VASP 6.6.1 calculations with r2SCAN give the band gaps listed here for 14 crystals of space group I-42d. The structures used here are PBEsol relaxations. The mean atomic mass is not a calculated result. It follows from the formula.

```
crystal,mean atomic mass (u),band gap (eV)
MgCN2,16.08,4.612
SiO2,20.03,6.427
NaPN2,20.49,5.303
CuBS2,34.62,1.957
CdCN2,38.11,2.868
GeS2,45.58,2.751
YGaN2,46.66,2.842
MgSiAs2,50.56,1.473
InCuO2,52.59,0.000
CuBTe2,82.39,1.267
ZnSnAs2,83.48,0.346
MgCdTe2,97.98,2.180
GaAgTe2,108.20,0.741
In2SnPb,138.89,0.000
```

Split by whether they contain nitrogen, the crystals give mean band gap values of 3.906 eV (4 crystals) and 1.714 eV (the rest). Where the mean atomic mass is higher, the band gap is usually smaller. The trend fails for YGaN2 against CuBS2. Mean atomic mass: 46.66 u and 34.62 u. Band gap: 2.842 eV and 1.957 eV. So YGaN2 has the higher mean atomic mass, yet its band gap is larger. The tendency also fails for MgCdTe2 and InCuO2. With 97.98 u against 52.59 u, MgCdTe2 has the higher mean atomic mass, while its band gap is larger: 2.180 eV against 0.000 eV.